Crystals of four elements: calculated volume per atom, minimum optical phonon frequency, maximum zone-centre phonon frequency without LO shift and density of states near the Fermi level

Listed below are the calculated volume per atom, minimum optical phonon frequency, maximum zone-centre phonon frequency without LO shift and density of states near the Fermi level of 6 crystals of four elements. The calculations were done with LDA in VASP 6.6.1.

<table>
<tr><th>crystal</th><th>structure</th><th>volume per atom (Å³)</th><th>min. optical phonon at Γ (cm⁻¹)</th><th>max. phonon at Γ, no LO shift (cm⁻¹)</th><th>DOS within 0.2 eV of the Fermi level (states/eV per atom)</th></tr>
<tr><td>GaInSbAs</td><td>R3m</td><td>27.8</td><td>42</td><td>246.53</td><td>0.11</td></tr>
<tr><td>AgAuSeS</td><td>R3m</td><td>22.6</td><td>23</td><td>287.46</td><td>0.77</td></tr>
<tr><td>AlCoNiAs</td><td>Pmc2_1</td><td>12.5</td><td>122</td><td>383.30</td><td>0.32</td></tr>
<tr><td>SrWSeO2</td><td>P4/mmm</td><td>16.2</td><td>−126</td><td>550.43</td><td>0.55</td></tr>
<tr><td>CrWMo2N4</td><td>P-3m1</td><td>9.3</td><td>110</td><td>627.63</td><td>0.47</td></tr>
<tr><td>GaBSbAs</td><td>P3m1</td><td>19.1</td><td>33</td><td>723.54</td><td>0.40</td></tr>
</table>

Of all entries, AgAuSeS shows the highest density of states near the Fermi level, at 0.77 states/eV per atom, while GaInSbAs shows the lowest density of states near the Fermi level, at 0.11 states/eV per atom. In most cases, a higher density of states near the Fermi level goes together with a lower minimum optical phonon frequency. AgAuSeS is an exception to this trend: its density of states near the Fermi level is higher than that of SrWSeO2 (0.77 states/eV per atom against 0.55 states/eV per atom), yet its minimum optical phonon frequency is higher (23 cm⁻¹ against −126 cm⁻¹). Averaged over the 3 crystals that contain arsenic, the density of states near the Fermi level is 0.28 states/eV per atom. For the others, the mean is 0.60 states/eV per atom. When reading the phonon frequencies, treat any negative value as an imaginary frequency. A structure that shows one is not stable in this form.